## Distance to the site's neighbours, change in volume per atom and maximum gap near the Fermi level for a set of point defects in crystals that contain germanium

Here we list distance to the site's neighbours, change in volume per atom and maximum gap near the Fermi level for 8 point defects in crystals that contain germanium. The calculations used PBE and were run in VASP 6.6.1.

\begin{tabular}{lrrrrr}
\hline
crystal & crystal structure & defect & mean distance to neighbours (Å) & change in volume (\%) & max. gap near the Fermi level (eV) \\
\hline
Si9Ge & R3m & As-doped, cell of 30 atoms & 2.4540 & 0.15 & 0.481 \\
Hf3GeO8 & P-43m & 8.33\% Zr & 2.2333 & 0.19 & 4.083 \\
Hf3Ge3N8 & P-6 & Bi-doped, cell of 28 atoms & 2.2017 & 4.13 & 0.262 \\
SiGe & R3m & B-doped, cell of 32 atoms & 2.1283 & -2.82 & 0.335 \\
Si3GeO8 & C2 & Ag-doped, cell of 24 atoms & 1.9797 & 0.63 & 2.355 \\
Ge2SiN4 & I-42d & O-doped, cell of 28 atoms & 1.9606 & 1.81 & 1.144 \\
Si3Ge3N8 & P-6 & 6.25\% O & 1.9452 & 1.87 & 2.451 \\
GeSn2N4 & Pm & 12.5\% Al & 1.9230 & -2.04 & 0.783 \\
\hline
\end{tabular}

In this table, the distance to the site's neighbours says little about the maximum gap near the Fermi level. The maximum gap near the Fermi level is largest for Hf3GeO8 with 8.33% Zr and smallest for Bi-doped Hf3Ge3N8. The values are 4.083 eV and 0.262 eV.